Computed formation energy, mean nearest-neighbour distance and density for crystals that contain aluminium

For 9 crystals that contain aluminium, the following table gives the formation energy, mean nearest-neighbour distance and density as calculated with PET-MAD-S 1.6 in UPET. Keep in mind that the mean atomic mass column is taken from the formula, not from the calculations.

\begin{tabular}{lrrrr}
\hline
crystal & formation energy (eV/atom) & mean nearest-neighbour distance (Å) & density (g/cm³) & mean atomic mass (u) \\
\hline
TiTaAlRh (P4mm) & -0.45 & 2.736 & 9.57 & 90 \\
ScAl3N4 (Cm) & -1.64 & 1.910 & 3.32 & 23 \\
AlGa3Ir4 (Im-3m) & -0.59 & 2.613 & 15.19 & 126 \\
Al2Ga2AsP3 (Fmm2) & -0.60 & 2.376 & 3.57 & 45 \\
Lu3AlC (Pm-3m) & -0.59 & 2.541 & 9.06 & 113 \\
Al2Ir (P4/mmm) & -0.75 & 2.543 & 8.12 & 82 \\
Zr2Al3C4 (P6\_3/mmc) & -0.65 & 2.111 & 4.77 & 35 \\
Al2Cu (I4/mmm) & -0.12 & 2.604 & 4.60 & 39 \\
Al4Ag (C2/m) & 0.00 & 2.815 & 4.44 & 43 \\
\hline
\end{tabular}

On the whole, crystals with a higher formation energy also have a larger mean nearest-neighbour distance, though not every pair follows this. Al2Ga2AsP3 goes against this: its formation energy is higher than that of Al2Ir (−0.60 eV/atom against −0.75 eV/atom), yet its mean nearest-neighbour distance is smaller (2.376 Å against 2.543 Å). The formation energy ranges from −1.64 eV/atom for ScAl3N4 up to 0.00 eV/atom for Al4Ag.